### Density of states near the Fermi level and Fermi velocity of crystals of space group R-3m

The table below contains 13 crystals of space group R-3m. For each of them it gives the density of states near the Fermi level and Fermi velocity, which were calculated with r2SCAN+rVV10 using VASP. Structural relaxation was done beforehand with r2SCAN, and the values here were calculated on those structures.

| crystal | DOS within 0.2 eV of the Fermi level (states/eV per atom) | mean Fermi velocity (×10⁵ m/s) |
|---|---|---|
| PtRh | 1.634 | 4.39 |
| TaGaO2 | 0.329 | 6.94 |
| AgPt | 0.386 | 8.83 |
| Nb3W | 1.092 | 5.74 |
| VGaO2 | 0.649 | 3.04 |
| GaInTe2 | 0.422 | 8.71 |
| Ti3W | 1.704 | 2.78 |
| MgPt | 0.414 | 8.58 |
| CuPt | 0.391 | 7.98 |
| SrGaCu2 | 0.450 | 6.55 |
| NbGaO2 | 0.357 | 5.61 |
| TiMo | 1.152 | 4.27 |
| Ag | 0.271 | 13.59 |

Looking at the Fermi velocity and the density of states near the Fermi level side by side, one tends to fall as the other rises. GaInTe2 and NbGaO2 go against this tendency. The Fermi velocity of GaInTe2 (8.71 ×10⁵ m/s) is higher than that of NbGaO2 (5.61 ×10⁵ m/s), yet its density of states near the Fermi level (0.422 states/eV per atom) is higher than the density of states near the Fermi level of NbGaO2 (0.357 states/eV per atom).

Likewise, PtRh has a higher Fermi velocity than VGaO2 (4.39 ×10⁵ m/s and 3.04 ×10⁵ m/s), yet the density of states near the Fermi level of PtRh (1.634 states/eV per atom) is higher than the density of states near the Fermi level of VGaO2 (0.649 states/eV per atom). Consider VGaO2 0.649 states/eV per atom, NbGaO2 0.357 states/eV per atom, TaGaO2 0.329 states/eV per atom. Here a single element moves down its group, and the density of states near the Fermi level goes down with every step.